I calculated the formation energy, density and volume per atom of 11 crystals that contain tin with PET-OMat-S. The program used was UPET. The results are collected in the table. The mean atomic mass depends only on the chemical formula. It is therefore not a calculated property.

| crystal | formation energy (eV/atom) | density (g/cm³) | mean atomic mass (u) | volume per atom (Å³) |
|---|---|---|---|---|
| Rb2SnBr3Cl3 (Fmm2) | −1.514 | 3.388 | 70.6 | 34.6 |
| VGe2Sn (P-4m2) | 0.500 | 4.940 | 78.7 | 26.5 |
| SiGe2Sn3 (Cm) | 0.083 | 5.018 | 88.2 | 29.2 |
| Sn3Te2Se (P-3m1) | −0.340 | 6.150 | 115.1 | 31.1 |
| GeSn3C4 (Pm) | 0.732 | 6.233 | 59.6 | 15.9 |
| ZnSnTe2 (P-3m1) | −0.227 | 6.454 | 109.8 | 28.3 |
| CuSn3 (Cu3Au type) | 0.193 | 7.309 | 104.9 | 23.8 |
| NbSn2 (Fddd) | −0.166 | 8.011 | 110.1 | 22.8 |
| CdAuSn2 (P-3m1) | −0.097 | 8.522 | 136.7 | 26.6 |
| ZrNi2Sn (Heusler) | −0.518 | 8.694 | 81.8 | 15.6 |
| ZrRh2Sn (Heusler) | −0.734 | 9.942 | 103.9 | 17.4 |

- Among these crystals, the volume per atom is largest for Rb2SnBr3Cl3, with 34.6 Å³. It is smallest for ZrNi2Sn, with 15.6 Å³.
- Most crystals with a higher density show a smaller volume per atom. This does not have to hold for every pair.
- Comparing CdAuSn2 and GeSn3C4 shows an exception. The density is higher for CdAuSn2 (8.522 g/cm³) than for GeSn3C4 (6.233 g/cm³). The volume per atom, however, is larger for CdAuSn2 (26.6 Å³) than for GeSn3C4 (15.9 Å³).
- CdAuSn2 has the larger volume per atom, but it is still denser than GeSn3C4. The reason is that its atoms are heavier on average. The mean atomic mass is 136.7 u for CdAuSn2 and 59.6 u for GeSn3C4. Density is mean atomic mass divided by volume per atom, so the heavier atoms decide it.
- Compare Sn3Te2Se and GeSn3C4. Their density is almost the same, 6.150 g/cm³ and 6.233 g/cm³. Their volume per atom is not, with 31.1 Å³ for Sn3Te2Se and 15.9 Å³ for GeSn3C4.